Table of minimum direct gap and electron affinity for films with (10-10) faces

The minimum direct gap and electron affinity given here for 7 films with (10-10) faces came from PBE calculations run in the unnamed plane-wave code.

| crystal | crystal structure | film | minimum direct gap (eV) | electron affinity (eV) |
|---|---|---|---|---|
| Mg2TeS(10-10) | – | 7 Å, S at the surface | 1.436 | 4.0 |
| HgTe(10-10) | P3_221 | 5.5 Å | 0.390 | 4.1 |
| SiC(10-10) | wurtzite | 16.1 Å, H-capped | 2.886 | 2.4 |
| Ge(10-10) | R-3 | 9.4 Å, H-capped | 0.717 | 4.2 |
| SiGe(10-10) | R-3m | 4.6 Å, H-capped | 1.998 | 3.1 |
| CdS(10-10) | wurtzite | 14.5 Å | 1.360 | 4.6 |
| MgTe(10-10) | NiAs type | 7.3 Å | 1.898 | 4.1 |

- The largest electron affinity in the table belonged to CdS(10-10) (4.6 eV), the smallest to SiC(10-10) (2.4 eV).
- A larger minimum direct gap tended to go with a smaller electron affinity in this table.
- An example that did not follow was CdS(10-10) against HgTe(10-10). The minimum direct gap was 1.360 eV for CdS(10-10) and 0.390 eV for HgTe(10-10), yet the electron affinity of CdS(10-10) (4.6 eV) was larger than that of HgTe(10-10) (4.1 eV).